**Point defects in crystals that contain lithium: change in volume per atom and maximum atomic spin moment**

The calculations cover 7 point defects in crystals that contain lithium. They were run with PBEsol in GPAW. The table collects the resulting change in volume per atom and maximum atomic spin moment.

```
crystal     crystal structure                                                             defect  change in volume (%)  max. spin moment of an atom (μB)
LiCl                     R-3m  Cd-doped, +1% biaxial strain in the (111) plane, cell of 32 atoms                  2.81                             0.261
LiAgCl2                   R3m                                         Te-doped, cell of 28 atoms                  1.94                             0.278
LiGaSe2                Pna2_1                                         Br-doped, cell of 32 atoms                  1.59                             0.198
Li4PbSe2I2             P4/mmm                                                             25% Sb                  0.60                             0.204
LiFeP                  P4/nmm                                         Mn-doped, cell of 24 atoms                  0.22                             1.294
Li2BrCl                  Imma                                         Se-doped, cell of 32 atoms                  0.03                             0.317
LiGaSeS                Pmn2_1                                                           12.5% As                 -0.06                             0.251
```

Compare the change in volume per atom with the maximum atomic spin moment. No clear pattern connects the two in this table. The range of the change in volume per atom runs from -0.06 % for LiGaSeS with 12.5% As to 2.81 % for Cd-doped LiCl. The 3 crystals that contain chlorine have a mean change in volume per atom of 1.59 %. The others have a mean of 0.59 %.